# Calculated density, effective electron mass, volume per atom and band gap of crystals that contain nitrogen

The table lists the density, effective electron mass, volume per atom and band gap of 6 crystals that contain nitrogen, as calculated with LDA in VASP 6.6.1.

```json
[
  {"crystal": "BN (P-6m2)", "density (g/cm³)": 2.387, "electron mass (mₑ)": 0.8, "volume per atom (Å³)": 8.6, "band gap (eV)": 4.191},
  {"crystal": "Al3B5N8 (Pmm2)", "density (g/cm³)": 2.485, "electron mass (mₑ)": 0.6, "volume per atom (Å³)": 10.3, "band gap (eV)": 2.482},
  {"crystal": "YAl5N6 (P4/mmm)", "density (g/cm³)": 4.516, "electron mass (mₑ)": 0.1, "volume per atom (Å³)": 9.4, "band gap (eV)": 0.357},
  {"crystal": "Li2ZrN2 (P-3m1)", "density (g/cm³)": 4.543, "electron mass (mₑ)": 0.7, "volume per atom (Å³)": 9.7, "band gap (eV)": 1.689},
  {"crystal": "Al2GaInN4 (P-42m)", "density (g/cm³)": 5.282, "electron mass (mₑ)": 0.2, "volume per atom (Å³)": 11.6, "band gap (eV)": 2.079},
  {"crystal": "Ga2InN3 (P-3m1)", "density (g/cm³)": 8.036, "electron mass (mₑ)": 0.2, "volume per atom (Å³)": 10.2, "band gap (eV)": 0.407}
]
```

In general, the band gap is larger where the effective electron mass is larger. One exception is given by Li2ZrN2 and Al3B5N8, with values of effective electron mass of 0.7 mₑ and 0.6 mₑ and values of band gap of 1.689 eV and 2.482 eV. Here the crystal with the larger effective electron mass, Li2ZrN2, has the smaller band gap. The largest band gap in the table is found for BN (4.191 eV), the smallest for YAl5N6 (0.357 eV). The band gaps from LDA are usually smaller than the measured values. Slightly too small volumes, and hence slightly too high densities, are usually given by LDA.